This table holds calculated values of maximum zone-centre phonon frequency without LO shift, transverse speed of sound, elastic constant C44 and electron mean free path at 300 K for 10 crystals that contain tungsten. The calculations used PBEsol and were run in the unnamed plane-wave code.

```
crystal     structure  max. phonon at Γ, no LO shift (cm⁻¹)  transverse speed of sound (km/s)  C44 (GPa)  electron mean free path at 300 K (nm)
NiW            P4/mmm                                   225                             2.673        170                                   5.72
TaNbW2        Heusler                                   236                             2.324         75                                  15.79
Nb3W            Fm-3m                                   237                             2.015         32                                   5.85
TaVW2          P4/mmm                                   268                             2.269         73                                  10.99
Al5RhWMo       P4/mmm                                   368                             3.052         93                                   2.45
TaWMoP3          P3m1                                   439                             3.633        200                                   7.58
V2W       cubic Laves                                   459                             2.962         96                                   8.59
AlWMoC           P3m1                                   673                             3.419        175                                   4.62
Nb2W2CN3         P3m1                                   717                             4.492        267                                   8.95
Nb4WC2N3        P-6m2                                   725                             4.666        216                                   7.38
```

TaNbW2 reaches the longest electron mean free path at 300 K in the table (15.79 nm), while Al5RhWMo has the shortest (2.45 nm). The transverse speed of sound and the electron mean free path at 300 K show no clear relation in this table.